The mean nearest-neighbour distance and maximum zone-centre phonon frequency without LO shift of crystals with the rock-salt structure

The following table contains the mean nearest-neighbour distance and maximum zone-centre phonon frequency without LO shift of 17 crystals with the rock-salt structure. These values were obtained by calculation with SevenNet-l3i5, run in SevenNet. The mean atomic mass did not come from the calculations. It was obtained directly from the formula of each crystal.

```
crystal  mean nearest-neighbour distance (Å)  max. phonon at Γ, no LO shift (cm⁻¹)  mean atomic mass (u)
ZrAs                                  2.7405                                   190                  83.1
CeS                                   2.8413                                   241                  86.1
CeC                                   2.5969                                   292                  76.1
TaP                                   2.5212                                   259                 106.0
ScSb                                  2.9466                                   171                  83.4
GdN                                   2.4942                                   203                  85.6
ScAs                                  2.7441                                   229                  59.9
ScP                                   2.6583                                   279                  38.0
SbTe                                  3.1686                                    38                 124.7
WC                                    2.1954                                   148                  97.9
HfB                                   2.4186                                   503                  94.7
TaN                                   2.2100                                   385                  97.5
LaAs                                  3.0940                                   102                 106.9
SmO                                   2.4825                                   278                  83.2
LaP                                   3.0210                                   149                  84.9
YSb                                   3.1069                                   121                 105.3
InSb                                  3.0717                                    39                 118.3
```

Crystals with a higher maximum zone-centre phonon frequency without LO shift tended to have a smaller mean nearest-neighbour distance. This tendency did not hold for ScP and WC. Although ScP had the higher maximum zone-centre phonon frequency without LO shift (279 cm⁻¹ against 148 cm⁻¹), its mean nearest-neighbour distance of 2.6583 Å was larger than the 2.1954 Å of WC. Of the crystals in the table, SbTe had the largest mean nearest-neighbour distance, at 3.1686 Å, and WC the smallest, at 2.1954 Å.